Band gap and effective hole mass for a set of crystals of space group R3m

Below are the band gap and effective hole mass of 9 crystals of space group R3m. They come from r2SCAN calculations in GPAW 26.7.0.

| crystal | band gap (eV) | hole mass (mₑ) |
|---|---|---|
| AlGa3AsP3 | 1.685 | 0.24 |
| MgCdTe2 | 1.835 | 0.32 |
| ZnBeSe2 | 2.903 | 0.36 |
| MgHgS2 | 1.197 | 0.37 |
| BeHgS2 | 1.228 | 0.41 |
| CdPbTe2 | 1.166 | 0.49 |
| KNbSe3 | 0.339 | 0.52 |
| HfTiPb2O6 | 2.950 | 0.67 |
| ZrSiC2 | 1.289 | 0.80 |

The effective hole mass does not follow the band gap in any clear way here. With similar band gaps of 2.903 eV and 2.950 eV, ZnBeSe2 and HfTiPb2O6 still differ in effective hole mass, at 0.36 mₑ and 0.67 mₑ. For band gap, HfTiPb2O6 stands at the top with 2.950 eV. KNbSe3 stands at the bottom with 0.339 eV.